Each row gives the calculated minimum direct gap, ionisation energy and electron affinity of one of 10 films that contain yttrium (LDA, VASP).

```
crystal,crystal structure,film,minimum direct gap (eV),ionisation energy (eV),electron affinity (eV)
Na2YTlF8(11-20),–,"8 Å, Tl at the surface",3.58,8.1,4.6
NaYF4(11-20),–,"8 Å, Y at the surface",6.12,7.7,1.6
Na2YSbF8(11-20),–,"8 Å, Sb at the surface",4.69,6.8,2.1
La2YScO6(010),Cm,3.7 Å,3.29,4.8,1.7
Y4Te4SeS(100),Imm2,8.9 Å,0.51,4.3,3.9
LaYO3(010),P2_1/m,5.6 Å,2.67,4.1,1.6
YScAlN3(11-20),P3m1,6.3 Å,1.44,3.6,2.4
YSc5N6(100),C2/m,9.6 Å,0.50,3.6,3.4
Y2ScInN4(11-20),R-3m,5.0 Å,0.29,3.6,3.3
YN(001),rock salt,7.2 Å,0.15,3.4,3.3
```

The largest minimum direct gap belongs to NaYF4(11-20) (6.12 eV), the smallest to YN(001) (0.15 eV). Crystals with a larger minimum direct gap mostly have a higher ionisation energy as well. Compare NaYF4(11-20) and Na2YTlF8(11-20): the minimum direct gap is 6.12 eV against 3.58 eV, so larger for NaYF4(11-20), but the ionisation energy of NaYF4(11-20), 7.7 eV, is lower than the 8.1 eV of Na2YTlF8(11-20). For the 3 crystals that contain sodium, the minimum direct gap averages 4.80 eV. For the others it averages 1.26 eV.